Computed elastic constant C13, longitudinal speed of sound and lattice parameter a of selected crystals of space group I-42m that contain arsenic

We calculated the elastic constant C13, longitudinal speed of sound and lattice parameter a of 15 crystals of space group I-42m that contain arsenic with PBEsol, using VASP 6.6.1. The results are summarized in the table.

```
crystal,C13 (GPa),longitudinal speed of sound (km/s),a (Å)
In2CdSnAs4,44.5,4.0,6.10
In4SbAs2P,43.2,4.0,6.15
AlIn3As4,46.8,4.4,5.98
In4AsP3,50.3,4.6,5.93
Ga4SbAs3,45.7,4.7,5.78
Ga2CdSiAs4,51.6,4.8,5.76
AlGa2InAs4,49.2,4.8,5.77
KNa2AsO4,34.2,4.8,5.74
Al4Sb3As,43.6,4.9,6.05
ZnGa2SiAs4,52.6,5.1,5.63
Al4Sb2AsP,48.6,5.4,5.87
GaAl3As4,53.2,5.5,5.68
ZnAl2SiAs4,55.4,5.5,5.64
Ga4AsP3,57.2,5.8,5.49
BeAl2SiAs4,54.5,6.0,5.50
```

As a rule, the lattice parameter a is smaller where the longitudinal speed of sound is higher, though the trend is not strict. The trend does not hold for Al4Sb3As and Ga4SbAs3. Although Al4Sb3As has a higher longitudinal speed of sound (4.9 km/s versus 4.7 km/s), its lattice parameter a is larger, at 6.05 Å compared with 5.78 Å. Al4Sb2AsP and KNa2AsO4 also run against the tendency: Al4Sb2AsP has the higher longitudinal speed of sound (5.4 km/s against 4.8 km/s), yet its lattice parameter a is larger (5.87 Å against 5.74 Å). On average, the lattice parameter a is 5.99 Å for the 5 crystals that contain indium, and 5.71 Å for the rest. The largest lattice parameter a in the table belongs to In4SbAs2P, at 6.15 Å, and the smallest to Ga4AsP3, at 5.49 Å. Some of these crystals exist only on paper, and calculations of this kind do not show which of them can be made.